## Computed defect formation energy, outward shift of the neighbours and maximum shift of a host atom for yttrium vacancies

For 15 yttrium vacancies, we calculated the defect formation energy, outward shift of the neighbours and maximum shift of a host atom with PET-OMAD-S, using UPET 0.3.1. The results are collected in the table below.

| crystal | crystal structure | defect | defect formation energy (eV) | mean outward shift of neighbours (Å) | max. shift of a host atom (Å) |
|---|---|---|---|---|---|
| YB6 | Pm-3m | Y vacancy, cell of 27 atoms | 3.33 | 0.0 | 0.01 |
| YC6 | P6_3/mmc | Y vacancy, cell of 41 atoms | 0.03 | 0.0 | 0.02 |
| YAs | rock salt | Y vacancy, cell of 31 atoms | 6.11 | 0.0 | 0.03 |
| YSb | rock salt | Y vacancy, cell of 31 atoms | 4.48 | 0.0 | 0.05 |
| YIn3N4 | Pm-3m | Y vacancy, cell of 31 atoms | 9.57 | 0.1 | 0.07 |
| LaYB4C4 | P4/m | Y vacancy, cell of 39 atoms | 3.77 | 0.0 | 0.07 |
| YIn3 | Cu3Au type | Y vacancy, cell of 31 atoms | 0.40 | −0.1 | 0.09 |
| CaYPS | Pmmm | Y vacancy, −1.6% biaxial strain in the (100) plane, cell of 31 atoms | 7.00 | 0.1 | 0.10 |
| Y8SbAs3Te4 | R-3m | Y vacancy (next to 3 As and 3 Te), cell of 31 atoms | 2.65 | 0.0 | 0.12 |
| YSc2N3 | P-3m1 | Y vacancy, cell of 23 atoms | 8.86 | 0.1 | 0.13 |
| Y2Sc3N5 | R-3m | Y vacancy, cell of 39 atoms | 8.55 | 0.1 | 0.14 |
| YAl3 | P6_3/mmc | Y vacancy, cell of 23 atoms | 3.06 | −0.1 | 0.22 |
| Y2C2IBr | – | Y vacancy (site 1 of 2), sheet, cell of 23 atoms | 4.66 | 0.2 | 0.23 |
| Y2Sc2Si3 | P-6m2 | Y vacancy (3-fold site), cell of 27 atoms | 3.19 | −0.3 | 0.32 |
| Y2Pt2SiTe | R3m | Y vacancy (10-fold site), cell of 23 atoms | 3.70 | −0.3 | 0.93 |

We find no clear relation between the maximum shift of a host atom and the outward shift of the neighbours in this table. The Y vacancy in Y2Pt2SiTe has the largest maximum shift of a host atom in the table, at 0.93 Å, and the Y vacancy in YB6 has the smallest maximum shift of a host atom, at 0.01 Å.